## Crystals that contain titanium: band gap, volume per atom and density

SIESTA calculations at the PBE+U level gave the band gap, volume per atom and density of the 8 crystals that contain titanium listed here. No calculation enters the mean atomic mass, which follows from the formula.

| crystal | band gap (eV) | volume per atom (Å³) | density (g/cm³) | mean atomic mass (u) |
|---|---|---|---|---|
| TiO2 (P4_2/mnm) | 2.14 | 10.966 | 4.031 | 26.62 |
| MgTi2CdO6 (R3) | 3.06 | 11.315 | 4.820 | 32.84 |
| Ti2Ge3SnO9 (P4/mmm) | 1.33 | 12.479 | 5.112 | 38.42 |
| HfTi3O8 (Imm2) | 2.31 | 11.421 | 5.453 | 37.51 |
| HfTiO4 (P2/c) | 3.02 | 13.182 | 6.096 | 48.39 |
| TiRuO3 (Cc) | 0.81 | 10.608 | 6.165 | 39.39 |
| Ba2TiSnO6 (Fm-3m) | 2.31 | 14.031 | 6.358 | 53.72 |
| Hf2TiSnO8 (P2) | 3.21 | 13.909 | 6.482 | 54.30 |

Where the mean atomic mass is higher, the volume per atom is mostly larger as well. TiRuO3 runs against this: its mean atomic mass is higher than that of MgTi2CdO6 (39.39 u against 32.84 u), but its volume per atom is smaller (10.608 Å³ against 11.315 Å³). The 3 crystals that contain tin have a mean volume per atom of 13.473 Å³, the others one of 11.498 Å³.